For 9 crystals of space group P3m1, we calculated the elastic constant C13 and elastic constant C12 using r2SCAN as implemented in the unnamed code, and the results are collected here.

```
crystal   C13 (GPa)  C12 (GPa)
TaNbMo        180.7     174.86
CuAgRhIr      120.3     156.93
AlCuIr2       131.5     150.05
MgHfN2         74.5     130.90
ScInN2        114.9     128.24
MgZn3O4       106.5     122.21
TiNbCN        166.8     115.85
TiAlCu         71.4      65.96
Hg3TeSeS       33.5      41.17
```

At the two ends of the elastic constant C12 range sit TaNbMo, with 174.86 GPa, and Hg3TeSeS, with 41.17 GPa. The elastic constant C12 and the elastic constant C13 broadly rise together: where the elastic constant C12 is higher, the elastic constant C13 is mostly higher. The trend does not hold for MgHfN2 and TiNbCN. Although MgHfN2 has the higher elastic constant C12 (130.90 GPa versus 115.85 GPa), its elastic constant C13 of 74.5 GPa is lower than the 166.8 GPa of TiNbCN.